This table collects calculated lattice parameter b and minimum direct gap for 9 crystals of space group P2 that contain oxygen. All values come from PBE calculations carried out in VASP 6.6.1.

```
crystal     b (Å)  minimum direct gap (eV)
ZrSiGeO6     6.17                    4.593
MgHgW2O8     5.93                    2.528
MgCdW2O8     5.89                    3.136
MgZnTe2O8    5.71                    1.258
SiGeSnPbO8   5.66                    0.514
AlCuMo2O8    5.64                    0.647
ZrHf2TiO8    5.60                    2.977
ZrHfGe2O8    5.49                    3.396
ZrTiGe2O8    5.44                    2.686
```

The lattice parameter b and the minimum direct gap show no clear relation in this table. At one end of the range stands ZrSiGeO6, with a lattice parameter b of 6.17 Å. At the other stands ZrTiGe2O8, with 5.44 Å.